Elastic constant C12, Young's modulus, density of states near the Fermi level and elastic constant C11 of crystals that contain niobium

Below are 7 crystals that contain niobium with their elastic constant C12, Young's modulus, density of states near the Fermi level and elastic constant C11, all computed with vdW-DF-cx using SIESTA 5.4.2.

| crystal | C12 (GPa) | Young's modulus (GPa) | DOS within 0.2 eV of the Fermi level (states/eV per atom) | C11 (GPa) |
|---|---|---|---|---|
| BaSrNb2O6 (Fm-3m) | 96 | 248 | 0.25 | 365.9 |
| BaCaNb2O6 (Fm-3m) | 95 | 235 | 0.25 | 373.7 |
| BaNb2PbO6 (Fm-3m) | 107 | 196 | 0.32 | 348.6 |
| NbIr3 (Cu3Au type) | 243 | 551 | 0.40 | 567.7 |
| CsNbSe3 (cubic perovskite) | 33 | 96 | 0.47 | 136.2 |
| NbS2 (CdI2 type) | 35 | 97 | 0.56 | 173.3 |
| NbRh3 (Cu3Au type) | 203 | 411 | 0.57 | 439.5 |

No consistent trend links elastic constant C11 and density of states near the Fermi level in these data. Averaged over the 3 crystals that contain oxygen, the density of states near the Fermi level is 0.27 states/eV per atom, against 0.50 states/eV per atom for the rest.